# Calculated mean nearest-neighbour distance, ionisation energy and band gap of films with (100) faces

The table lists the mean nearest-neighbour distance, ionisation energy and band gap of 14 films with (100) faces, as calculated with r2SCAN in the unnamed code.

\begin{tabular}{lrrrrr}
\hline
crystal & crystal structure & film & mean nearest-neighbour distance (Å) & ionisation energy (eV) & band gap (eV) \\
\hline
LaTaO4(100) & I-4m2 & 8.0 Å & 1.994 & 6.121 & 3.931 \\
ZrO2(100) & P4\_2/nmc & 10.9 Å & 2.035 & 6.088 & 4.024 \\
ZnP2(100) & Pna2\_1 & 9.2 Å & 2.226 & 5.149 & 1.548 \\
Mg2ZnCdSe4(100) & I-42m & 5.9 Å & 2.397 & 6.197 & 1.156 \\
ZnCd2S3(100) & C2 & 6.0 Å & 2.363 & 6.220 & 2.353 \\
AlAgHg2S4(100) & I-42m & 8.6 Å & 2.318 & 6.490 & 1.790 \\
BeCdSn2P4(100) & I-4 & 8.5 Å & 2.335 & 4.974 & 1.073 \\
Al2In2S5O(100) & C2 & 9.1 Å & 2.192 & 5.789 & 1.338 \\
HfO2(100) & P4\_2/nmc & 3.5 Å & 1.982 & 6.446 & 4.483 \\
MgFeF4(100) & Cmmm & 10.0 Å & 1.970 & 4.532 & 0.158 \\
Ga2InAs3(100) & I-4m2 & 6.2 Å & 2.492 & 5.098 & 0.459 \\
MgAg2GeTe4(100) & I-42m & 15.8 Å & 2.656 & 5.721 & 0.405 \\
CoP2(100) & P2\_1/c & 10.1 Å & 2.170 & 5.328 & 0.148 \\
GaInO3(100) & C2/m & 19.1 Å & 1.901 & 6.901 & 2.424 \\
\hline
\end{tabular}

As a rule, crystals whose ionisation energy is higher also have a larger band gap. An exception is formed by AlAgHg2S4(100) and ZrO2(100): AlAgHg2S4(100) has the higher ionisation energy (6.490 eV against 6.088 eV), yet its band gap is smaller (1.790 eV against 4.024 eV). Likewise, CoP2(100) is found to have a higher ionisation energy than BeCdSn2P4(100), 5.328 eV as opposed to 4.974 eV, while its band gap is nevertheless smaller, with 0.148 eV for CoP2(100) and 1.073 eV for BeCdSn2P4(100). Crystals that contain phosphorus, 3 in number, average 5.150 eV in ionisation energy, while the remaining crystals average 5.964 eV. The highest ionisation energy in the table is found for GaInO3(100) (6.901 eV), the lowest for MgFeF4(100) (4.532 eV).